Listed are 6 crystals of space group C2/m and their Young's modulus and band gap. The calculations used PBE+D3 and were carried out in CP2K. The mean atomic mass comes from the formula alone, not from the calculations.

| crystal | Young's modulus (GPa) | band gap (eV) | mean atomic mass (u) |
|---|---|---|---|
| Bi4PIO4 | 78.77 | 0.27 | 106 |
| Bi4PBrO4 | 80.69 | 0.26 | 101 |
| Cd3Bi2S2Cl8 | 29.72 | 2.58 | 74 |
| Ge5Pb | 72.40 | 0.00 | 95 |
| Zn3Bi2S2Cl8 | 36.39 | 2.54 | 64 |
| As | 103.68 | 0.00 | 75 |

In most pairs of crystals, the one with the higher Young's modulus has the smaller band gap. Not every crystal fits. Bi4PBrO4 has the higher Young's modulus (80.69 GPa, against 72.40 GPa for Ge5Pb) but the larger band gap (0.26 eV, against 0.00 eV). Among these crystals, As has the highest Young's modulus (103.68 GPa) and Cd3Bi2S2Cl8 the lowest Young's modulus (29.72 GPa).

PBE+D3 usually gives band gaps that are smaller than those measured.